### Crystals of four elements and their calculated effective hole mass, minimum direct gap and bulk modulus

We used the unnamed code with PBEsol to calculate the effective hole mass, minimum direct gap and bulk modulus of 12 crystals of four elements, and the table summarizes what came out.

```
crystal      structure  hole mass (mₑ)  minimum direct gap (eV)  bulk modulus (GPa)
SrLi2CdSb2      Pmc2_1             0.2                    0.420                30.9
MgSnPbBr6         P312             0.5                    1.905                32.6
MgHfTa2O8           P2             2.2                    3.976               171.9
Mg2TiGeO6         C2/m             1.0                    2.463               174.0
Cs2CuAgO2         C2/m             0.8                    1.254                21.9
Si2GeSnO8         Imm2             1.3                    2.600               236.4
Al3CuAs2Se2      P-4m2             0.3                    0.922                72.7
BeCd5Se3S3        P3m1             0.3                    0.588                58.8
Hf2GeSnO8         Immm             1.7                    1.974               211.9
Li2In2SeS3          C2             0.5                    1.964                37.8
AlGaInP3        C222_1             0.2                    1.478                78.9
RbSr2AsBr2       P-6m2             0.6                    0.515                25.1
```

The minimum direct gap and the effective hole mass broadly rise together: a larger minimum direct gap usually comes with a larger effective hole mass. A counterexample is AlGaInP3, whose minimum direct gap (1.478 eV) is larger than that of RbSr2AsBr2 (0.515 eV) but whose effective hole mass (0.2 mₑ) is smaller than the value for RbSr2AsBr2 (0.6 mₑ). The 3 crystals that contain magnesium have a mean minimum direct gap of 2.781 eV, compared with 1.302 eV for the others.